Crystals of three elements: volume per atom and density

This table holds calculated volume per atom and density for 10 crystals of three elements. The method was PBE, and the program was VASP 6.6.1.

| crystal | structure | volume per atom (Å³) | density (g/cm³) |
|---|---|---|---|
| Mg3TiN3 | P6/mmm | 14.0 | 2.8 |
| LuY2N3 | P-3m1 | 14.3 | 7.6 |
| Al2B2As | P4/mbm | 15.0 | 3.3 |
| Al4As3N | Pm | 19.6 | 3.7 |
| Au2TeS3 | P-3m1 | 19.9 | 8.6 |
| Zr2AlSe4 | Pmm2 | 23.5 | 5.3 |
| Ga2SnSe | Cm | 25.5 | 5.5 |
| BiSb4O | F-43m | 27.5 | 7.2 |
| Mg3CdSe4 | P2_1 | 27.6 | 3.8 |
| NaLaTe2 | I4_1/amd | 34.8 | 5.0 |

The volume per atom and the density show no clear relation in this table. Density is the mean atomic mass divided by the volume per atom. With mass in u and volume in Å³, multiplying by 1.6605 gives g/cm³. The volume per atom hardly separates Al4As3N (19.6 Å³) from Au2TeS3 (19.9 Å³). The density does, at 3.7 g/cm³ and 8.6 g/cm³. The density is highest for Au2TeS3 and lowest for Mg3TiN3. The two values are 8.6 g/cm³ and 2.8 g/cm³.